Crystals of space group P2/m that contain selenium: minimum optical phonon frequency and lattice parameter c

The table below lists the minimum optical phonon frequency and lattice parameter c of 8 crystals of space group P2/m that contain selenium, all calculated with PBE+D3(BJ) in the unnamed plane-wave code.

| crystal | min. optical phonon at Γ (cm⁻¹) | c (Å) |
|---|---|---|
| HfTaSe4 | 77 | 6.195 |
| SnSeS | 64 | 6.492 |
| ZrHfTe2Se2 | 61 | 6.580 |
| ZrSnSe4 | 34 | 6.708 |
| HfPtSe4 | −85 | 6.112 |
| ZrPtSe4 | −116 | 6.030 |
| ZrPtSe2S2 | −124 | 5.927 |
| TiPtSe2S2 | −200 | 5.903 |

Looking at the minimum optical phonon frequency, the extremes are HfTaSe4 at 77 cm⁻¹ and TiPtSe2S2 at −200 cm⁻¹. As a rough rule in this table, the lattice parameter c is larger for crystals whose minimum optical phonon frequency is higher, although not every pair follows it. One pair that goes against the trend is HfTaSe4 and ZrSnSe4. The minimum optical phonon frequency is 77 cm⁻¹ for HfTaSe4 and 34 cm⁻¹ for ZrSnSe4, while the lattice parameter c is 6.195 Å and 6.708 Å, so the lattice parameter c of HfTaSe4 is smaller despite its higher minimum optical phonon frequency. For the 4 crystals that contain platinum, the mean minimum optical phonon frequency is −131 cm⁻¹. The rest of the table averages 59 cm⁻¹. In the phonon table, any negative frequency should be read as an imaginary one. An imaginary frequency means the structure is not stable in this form. Calculations like these do not tell us whether all of these crystals can actually be made, and some of them exist only on paper.